**Calculated lattice parameter c and elastic constant C33 across crystals with the hcp structure**

We computed lattice parameter c and elastic constant C33 with PET-MAD-S 1.6 in UPET for 14 crystals with the hcp structure, and the table gives the results.

| crystal | c (Å) | C33 (GPa) |
|---|---|---|
| Na | 6.161 | 14.4 |
| Tl | 5.698 | 37.9 |
| Pb | 5.882 | 58.7 |
| Mg | 5.174 | 73.1 |
| Lu | 5.533 | 75.7 |
| Ag | 4.789 | 135.0 |
| Al | 4.661 | 155.7 |
| Zr | 5.187 | 156.3 |
| Ti | 4.681 | 180.5 |
| Hf | 5.080 | 200.9 |
| Cu | 4.142 | 252.7 |
| Pd | 4.576 | 253.0 |
| Fe | 3.851 | 550.3 |
| Ru | 4.270 | 563.0 |

At one end of the elastic constant C33 range we find Ru with 563.0 GPa, and at the other end Na with 14.4 GPa. There is a clear tendency in the table for a larger lattice parameter c to come with a lower elastic constant C33. Look at Hf and Al to see that the rule is not strict: Hf has a larger lattice parameter c (5.080 Å against 4.661 Å), but a higher elastic constant C33 (200.9 GPa against 155.7 GPa).